For 10 crystals of space group P4_2/mnm, the formation energy and volume per atom were calculated with MACE-MPA-0 in MACE 0.3.16 and are given in the table. Unlike the other columns, the mean atomic mass is not calculated but taken from the formula.

```json
[
  {"crystal": "Ta2Al", "formation energy (eV/atom)": -0.2466, "volume per atom (Å³)": 17.2, "mean atomic mass (u)": 130},
  {"crystal": "WS2", "formation energy (eV/atom)": -0.3696, "volume per atom (Å³)": 18.1, "mean atomic mass (u)": 83},
  {"crystal": "GaN", "formation energy (eV/atom)": -0.4847, "volume per atom (Å³)": 12.1, "mean atomic mass (u)": 42},
  {"crystal": "NbNi4P2", "formation energy (eV/atom)": -0.6310, "volume per atom (Å³)": 11.9, "mean atomic mass (u)": 56},
  {"crystal": "SbO2", "formation energy (eV/atom)": -1.3973, "volume per atom (Å³)": 13.9, "mean atomic mass (u)": 51},
  {"crystal": "MgBi2O6", "formation energy (eV/atom)": -1.4171, "volume per atom (Å³)": 13.4, "mean atomic mass (u)": 60},
  {"crystal": "MgAs2O6", "formation energy (eV/atom)": -1.6541, "volume per atom (Å³)": 9.9, "mean atomic mass (u)": 30},
  {"crystal": "SiO2", "formation energy (eV/atom)": -2.7758, "volume per atom (Å³)": 8.1, "mean atomic mass (u)": 20},
  {"crystal": "MgNb2O6", "formation energy (eV/atom)": -2.7801, "volume per atom (Å³)": 11.9, "mean atomic mass (u)": 34},
  {"crystal": "HfO2", "formation energy (eV/atom)": -3.7127, "volume per atom (Å³)": 12.7, "mean atomic mass (u)": 70}
]
```

Crystals with a larger volume per atom tend to have a higher mean atomic mass. The tendency does not hold for SbO2 and HfO2. Although SbO2 has a larger volume per atom, 13.9 Å³ against 12.7 Å³, its mean atomic mass of 51 u is lower than the 70 u of HfO2.